# How crystals that contain tin compare in Fermi velocity and volume per atom

The table below lists the Fermi velocity and volume per atom of 7 crystals that contain tin, all calculated with HSE06 in the unnamed code.

| crystal | structure | mean Fermi velocity (×10⁵ m/s) | volume per atom (Å³) |
|---|---|---|---|
| Zr3Sn | I4/mmm | 4.28 | 22.5 |
| SnSe | CsCl type | 7.15 | 24.0 |
| NiPd2Sn | Heusler | 8.46 | 15.0 |
| NiSn | NiAs type | 9.61 | 16.9 |
| PtSn | NiAs type | 11.65 | 20.1 |
| AuPd2Sn | Heusler | 11.97 | 16.8 |
| LiInSn | half-Heusler | 12.48 | 22.7 |

- The volume per atom and the Fermi velocity show no clear relation in this table.
- Similar volumes per atom do not guarantee similar Fermi velocities. Zr3Sn has 22.5 Å³ and 4.28 ×10⁵ m/s, while LiInSn has 22.7 Å³ and 12.48 ×10⁵ m/s.
- No crystal here has a volume per atom above that of SnSe, 24.0 Å³, and none falls below that of NiPd2Sn, 15.0 Å³.